Computed volume per atom, density and band gap of crystals that contain selenium

For 13 crystals that contain selenium, volume per atom, density and band gap were calculated with r2SCAN in VASP and are given in the table. The mean atomic mass needed no calculation beyond the formula.

| crystal | mean atomic mass (u) | volume per atom (Å³) | density (g/cm³) | band gap (eV) |
|---|---|---|---|---|
| TiSeS (Pc) | 53 | 27.6 | 3.2 | 1.3 |
| MgSe2 (P6_3/mmc) | 61 | 24.7 | 4.1 | 0.2 |
| AlCuSeS (Cc) | 50 | 19.9 | 4.2 | 1.9 |
| Cu6SeS5 (Cm) | 52 | 17.2 | 5.0 | 0.0 |
| Cd3Se2S (Imm2) | 88 | 27.7 | 5.3 | 1.1 |
| Ga2CuAgSe4 (I-4) | 78 | 23.3 | 5.6 | 0.6 |
| Zr5Se3S (Cm) | 81 | 21.8 | 6.1 | 0.0 |
| Sn5Te2Se3 (R-3m) | 109 | 29.2 | 6.2 | 0.0 |
| HfTi3Se8 (P1) | 79 | 21.1 | 6.3 | 0.4 |
| In4Se3 (R-3m) | 99 | 26.3 | 6.3 | 0.0 |
| NaTlSe2 (R-3m) | 96 | 25.4 | 6.3 | 0.4 |
| CdHgTeSe (R3m) | 130 | 32.2 | 6.7 | 0.0 |
| ZrHfSe4 (R-3m) | 98 | 22.3 | 7.3 | 0.0 |

In most pairs of crystals, the one with the higher mean atomic mass also had the larger volume per atom. ZrHfSe4 and TiSeS did not fit the tendency. ZrHfSe4 had the higher mean atomic mass, 98 u against 53 u, and still the smaller volume per atom, 22.3 Å³ against 27.6 Å³.

Another exception was found for Zr5Se3S and MgSe2. The mean atomic mass of Zr5Se3S was higher (81 u against 61 u for MgSe2), but its volume per atom of 21.8 Å³ was smaller than the 24.7 Å³ of MgSe2. The volume per atom ranged from 17.2 Å³ for Cu6SeS5 to 32.2 Å³ for CdHgTeSe.